# Volume per atom, maximum atomic spin moment and density of crystals of space group Pmmm

The volume per atom, maximum atomic spin moment and density given here for 12 crystals of space group Pmmm are results of PBEsol calculations carried out with the unnamed code.

```
crystal,volume per atom (Å³),max. spin moment of an atom (μB),density (g/cm³)
InFe3Ir4,14.062,3.065,15.517
Fe3Ni5Pt3Ir,12.300,3.014,13.933
Fe2Co3Ni2Pd,11.173,2.711,9.518
InFe3Rh4,13.845,3.164,10.404
InFe3Co4,11.940,2.813,9.006
ScCoH2,8.986,0.108,4.892
InFe3Cu4,12.366,2.520,9.006
MnMoB4,8.091,2.055,6.640
InFe3Co3Ir,12.487,2.866,10.828
Fe2Ni3Ru3,11.741,2.359,10.448
Ti6NbCu4Mo,14.701,0.575,6.874
MnFe2Co3Ni2,10.834,2.755,8.829
```

Crystals with a larger maximum atomic spin moment tend to have a higher density as well. InFe3Co4 does not follow this tendency. Compared with Fe2Ni3Ru3, it has the larger maximum atomic spin moment (2.813 μB against 2.359 μB), but the lower density (9.006 g/cm³ against 10.448 g/cm³). Among the crystals listed, the maximum atomic spin moment is largest for InFe3Rh4 at 3.164 μB and smallest for ScCoH2 at 0.108 μB.